The minimum optical phonon frequency, density, Poisson's ratio and density of states near the Fermi level given below were computed for 7 crystals of space group P3m1 at the LDA level, with CP2K used for all runs.

| crystal | min. optical phonon at Γ (cm⁻¹) | density (g/cm³) | Poisson's ratio | DOS within 0.2 eV of the Fermi level (states/eV per atom) |
|---|---|---|---|---|
| Si5Pb | 58 | 4.383 | 0.26 | 0.114 |
| Al2InBiAs2 | 27 | 5.486 | 0.31 | 0.157 |
| In3AsPN | 38 | 5.766 | 0.33 | 0.117 |
| GaIn2Sb3 | 32 | 5.788 | 0.28 | 0.038 |
| GaIn2BiP2 | 36 | 5.931 | 0.29 | 0.033 |
| AlNiCu | 114 | 7.117 | 0.33 | 0.511 |
| AlCuAg | 86 | 7.746 | 0.36 | 0.294 |

Where a crystal has a higher density of states near the Fermi level than another, its Poisson's ratio is in most cases higher as well. A counterexample is given by Si5Pb and GaIn2BiP2. Although Si5Pb has the higher density of states near the Fermi level (0.114 states/eV per atom against 0.033 states/eV per atom), a lower Poisson's ratio is obtained for it (0.26 against 0.29).